Density of states near the Fermi level and lattice parameter a for a set of crystals of space group P4/mmm

Calculations with MS-PBEl, carried out in VASP, provide the density of states near the Fermi level and lattice parameter a of the 13 crystals of space group P4/mmm listed in the table below.

```
crystal    DOS within 0.2 eV of the Fermi level (states/eV per atom)   a (Å)
AlCu                                                           0.279  3.0573
TaMo5                                                          0.533  3.1649
NbMo5                                                          0.554  3.1665
BaAl2SnO6                                                      0.180  3.8239
TiTaAl6                                                        0.274  3.8451
TaAl6Cu                                                        0.531  3.9049
BaGa2SnO6                                                      0.360  3.9400
CdSnS2                                                         0.164  4.0046
CdPbS2                                                         0.115  4.0762
BaSc2SnO6                                                      0.711  4.1451
In4CoPd                                                        0.566  4.4204
In4NiPd                                                        0.445  4.4361
In4AuPd                                                        0.321  4.5698
```

No clear connection between the lattice parameter a and the density of states near the Fermi level can be discerned in these data. In lattice parameter a, TiTaAl6 and TaAl6Cu are almost equal, at 3.8451 Å and 3.9049 Å. In density of states near the Fermi level, by contrast, they differ distinctly, at 0.274 states/eV per atom and 0.531 states/eV per atom. Of the crystals in the table, BaSc2SnO6 has the highest density of states near the Fermi level (0.711 states/eV per atom) and CdPbS2 the lowest (0.115 states/eV per atom).